Listed below are 11 crystals that contain aluminium with their band gap and effective hole mass. All values were calculated with PBE, using CP2K. Crystal structures were relaxed with PBEsol before these calculations.

| crystal | band gap (eV) | hole mass (mₑ) |
|---|---|---|
| AlGa4Sb5 (I-4) | 0.4 | 0.06 |
| Al10Sb5As2P3 (Pm) | 0.6 | 0.27 |
| Al10Sb3As2P5 (Pm) | 0.7 | 0.29 |
| Al4AsP3 (Cm) | 1.5 | 0.32 |
| YAlN2 (Pmmn) | 1.0 | 0.42 |
| Al3GaIn2N6 (P1) | 2.1 | 0.54 |
| LaYAl2O6 (Fm-3m) | 3.1 | 0.78 |
| ScAl2InO6 (I-42m) | 1.8 | 0.99 |
| YAlIn2N4 (Pm) | 0.8 | 1.50 |
| Sc2Al3In3O12 (R3) | 3.1 | 3.32 |
| BaAlInO4 (R3m) | 1.7 | 3.53 |

The smallest effective hole mass is that of AlGa4Sb5, 0.06 mₑ. The largest is that of BaAlInO4, 3.53 mₑ. As a rule, though with exceptions, a crystal with a larger band gap here also has a larger effective hole mass. Not every pair follows the tendency. LaYAl2O6 has a larger band gap than BaAlInO4 (3.1 eV and 1.7 eV), but its effective hole mass is smaller (0.78 mₑ and 3.53 mₑ).